For this exercise, 6 gallium-doped crystals were calculated with PBEsol in the unnamed code, and the table gives their distance to the site's neighbours, substitution energy and change in volume per atom.

| crystal | crystal structure | defect | mean distance to neighbours (Å) | substitution energy (eV) | change in volume (%) |
|---|---|---|---|---|---|
| Zn2CdHgS4 | P3m1 | Ga-doped, cell of 32 atoms | 2.393 | 1.1 | 1.35 |
| Mg2Zn2Hg3Te7 | Cm | Ga-doped, cell of 28 atoms | 2.734 | 0.8 | 1.31 |
| MnSiN2 | Pna2_1 | Ga-doped, cell of 32 atoms | 1.917 | 2.4 | 0.91 |
| ThRh2Si2 | I4/mmm | Ga-doped, cell of 25 atoms | 2.488 | 0.8 | 0.74 |
| TaSn2 | I4/mcm | Ga-doped, cell of 24 atoms | 3.336 | 0.3 | -0.03 |
| Si3Ge3Sn2 | P3m1 | Ga-doped, cell of 32 atoms | 2.521 | 0.1 | -0.36 |

Of the crystals in the table, Ga-doped MnSiN2 has the highest substitution energy, 2.4 eV, and Ga-doped Si3Ge3Sn2 the lowest, 0.1 eV. As a rule, the change in volume per atom and the substitution energy rise together here, although the rule need not hold for every pair. A case that runs against it is Ga-doped Zn2CdHgS4, whose change in volume per atom of 1.35 % exceeds the 0.91 % of Ga-doped MnSiN2, while its substitution energy of 1.1 eV is lower than the value for Ga-doped MnSiN2, 2.4 eV. Each defect is neutral, and its energy is taken relative to the pure elements with which atoms are exchanged.